### Computed mean nearest-neighbour distance and formation energy of crystals of space group P2_1/m

This page collects 8 crystals of space group P2_1/m together with their mean nearest-neighbour distance and formation energy, which we calculated with PBEsol using VASP 6.6.1. Unlike the other columns, the mean atomic mass comes straight from the formula rather than from the calculations.

\begin{tabular}{lrrr}
\hline
crystal & mean nearest-neighbour distance (Å) & mean atomic mass (u) & formation energy (eV/atom) \\
\hline
TaWMo2N2 & 2.139 & 97.5 & -0.5913 \\
MgSb2 & 2.929 & 89.3 & -0.0962 \\
BaCSNCl & 1.995 & 46.2 & -1.1308 \\
MgZnCdO3 & 2.139 & 41.7 & -1.7130 \\
NiPdSn2 & 2.569 & 100.6 & -0.4069 \\
HfSi2N4 & 1.780 & 41.5 & -1.2829 \\
Si3Sn & 2.416 & 50.7 & 0.1475 \\
Ni3Pd & 2.454 & 70.6 & 0.0374 \\
\hline
\end{tabular}

Sorting the table by mean nearest-neighbour distance shows the mean atomic mass mostly rising with it, so crystals with a larger mean nearest-neighbour distance usually have a higher mean atomic mass. The tendency does not hold for Ni3Pd and TaWMo2N2. Although the mean nearest-neighbour distance of Ni3Pd is larger (2.454 Å against 2.139 Å), its mean atomic mass is lower than that of TaWMo2N2 (70.6 u against 97.5 u). The largest mean nearest-neighbour distance in the table belongs to MgSb2 (2.929 Å), and the smallest to HfSi2N4 (1.780 Å).